Here we look at 9 point defects in crystals that contain lutetium. For each one, the table gives the maximum gap near the Fermi level and maximum atomic spin moment, calculated with PBE using GPAW.

| crystal | crystal structure | defect | max. gap near the Fermi level (eV) | max. spin moment of an atom (μB) |
|---|---|---|---|---|
| RbLuSe2 | R-3m | Sb-doped, cell of 28 atoms | 1.43 | 0.21 |
| LuAlO3 | R3m | Sn-doped, cell of 35 atoms | 1.86 | 0.24 |
| LuVO4 | I4_1/a | H interstitial, cell of 25 atoms | 2.31 | 0.85 |
| LuYTa2O8 | P2 | Ta vacancy (site 2 of 2), cell of 23 atoms | 2.54 | 0.15 |
| LuScB2O6 | R-3 | Ti-doped, cell of 40 atoms | 3.02 | 0.80 |
| Lu2TaNbO8 | P2 | Ta-on-Lu antisite (site 1 of 2), cell of 24 atoms | 3.30 | 0.52 |
| La2LuY3O9 | Cm | Y vacancy (site 2 of 3), cell of 29 atoms | 3.53 | 0.36 |
| LuYO3 | P3m1 | 11.1% Zr | 3.73 | 0.42 |
| LuF3 | P-3c1 | F vacancy (next to 9 F and 3 Lu), cell of 23 atoms | 5.25 | 0.08 |

If we compare the maximum atomic spin moment with the maximum gap near the Fermi level, no clear pattern appears. Knowing one of them here does not tell us much about the other.